Calculated effective hole mass and band gap of crystals of four elements

We calculated the effective hole mass and band gap of 8 crystals of four elements with PBE+SOC in GPAW 26.7.0. The table collects the results. The structures had been relaxed with PBEsol before these calculations. Unlike the other columns, the mean atomic mass follows directly from the formula.

```
crystal      structure  hole mass (mₑ)  band gap (eV)  mean atomic mass (u)
GaInAsP          P-4m2           0.079           0.38                    73
Al4SbAs2P        P-42m           0.219           0.52                    51
TaAu3Te2Se2       Cmm2           0.286           0.68                   148
TaAg3Te2Se2       Cmm2           0.446           1.19                   115
AlGaInN3          P3m1           0.711           1.48                    42
Li3TaTe2Se2       Cmm2           1.353           1.85                    77
ScAlGa2N4        P-42m           1.649           2.62                    33
AlGa2BN4         P-42m           0.605           2.99                    29
```

In the table, the largest effective hole mass belongs to ScAlGa2N4 (1.649 mₑ) and the smallest effective hole mass to GaInAsP (0.079 mₑ). Where the effective hole mass is larger, the band gap is mostly larger as well. Compared with AlGa2BN4, Li3TaTe2Se2 has the larger effective hole mass (1.353 mₑ against 0.605 mₑ), yet its band gap is smaller, at 1.85 eV against 2.99 eV. For the 3 crystals that contain nitrogen, the mean effective hole mass is 0.988 mₑ, compared with 0.477 mₑ for the rest.